Below are the volume per atom and lattice parameter c of 8 crystals with the rutile structure that contain oxygen. Each value was computed with PBE in VASP 6.6.1.

\begin{tabular}{lrr}
\hline
crystal & volume per atom (Å³) & c (Å) \\
\hline
CeO2 & 16.021 & 3.6273 \\
TeO2 & 14.806 & 3.4206 \\
ZrO2 & 13.085 & 3.2663 \\
OsO2 & 10.967 & 3.2155 \\
RuO2 & 10.648 & 3.1216 \\
RhO2 & 10.627 & 3.1101 \\
CuO2 & 9.846 & 2.9901 \\
TiO2 & 10.679 & 2.9676 \\
\hline
\end{tabular}

In most of the table, where the volume per atom is larger, the lattice parameter c is larger as well. Compare TiO2 (volume per atom 10.679 Å³, lattice parameter c 2.9676 Å) with RhO2 (volume per atom 10.627 Å³, lattice parameter c 3.1101 Å). The volume per atom is larger for TiO2, but the lattice parameter c is smaller, contrary to the tendency. Of the crystals listed, CeO2 has the largest volume per atom, 16.021 Å³, and CuO2 has the smallest, 9.846 Å³.